We compute the lattice parameters b of 7 crystals of space group P2/c that contain germanium with PET-MAD-S 1.6, using UPET 0.3.1, and collect the results in the table below. We obtain the mean atomic mass from the chemical formula, not from the calculations.

```
crystal   mean atomic mass (u)  b (Å)
HfGeO4                    52.5   5.45
GeSnO4                    42.6   5.52
LaSiGe                    79.9   6.17
SiGe                      50.4   7.01
GeSn                      95.7   7.87
Ti2SiGe3                  57.0   8.55
TiSiGe                    49.5   8.62
```

The lattice parameter b and the mean atomic mass show no clear relation in this table. TiSiGe has the largest lattice parameter b in the table (8.62 Å), and HfGeO4 has the smallest lattice parameter b (5.45 Å). The 4 crystals that contain silicon have a mean lattice parameter b of 7.59 Å, and the remaining ones a mean lattice parameter b of 6.28 Å.